Results for crystals of space group Pmm2 (formation energy and net spin moment per atom)

I calculated the formation energy and net spin moment per atom of 8 crystals of space group Pmm2 with PBE, using SIESTA, and the values are collected in the table below. The column with the mean atomic mass is taken from the formula, not from the calculations.

| crystal | mean atomic mass (u) | formation energy (eV/atom) | net moment per atom (μB) |
|---|---|---|---|
| Zr11VO24 | 40.0 | -3.3674 | 0.03 |
| Zr2HfVO8 | 45.0 | -3.0946 | 0.08 |
| CoNiSi2 | 43.4 | -0.4394 | 0.09 |
| Ti2NbAl3Co2 | 48.4 | -0.3500 | 0.16 |
| FeCoNi2PdPt3 | 115.5 | -0.1076 | 1.02 |
| FeCoNi2 | 58.0 | -0.0708 | 1.42 |
| Co3Ir | 92.3 | 0.0130 | 1.32 |
| MnCo2Ni | 57.9 | 0.0476 | 1.50 |

Of all the crystals here, MnCo2Ni has the highest formation energy, 0.0476 eV/atom, and Zr11VO24 the lowest formation energy, -3.3674 eV/atom. As far as I can see, formation energy and net spin moment per atom tend to rise together here. Co3Ir and FeCoNi2 don't fit the trend. Although Co3Ir has the higher formation energy (0.0130 eV/atom versus -0.0708 eV/atom), its net spin moment per atom is smaller: 1.32 μB against 1.42 μB. I averaged the formation energy separately: -0.1426 eV/atom for the 4 crystals that contain nickel, and -1.6997 eV/atom for the rest.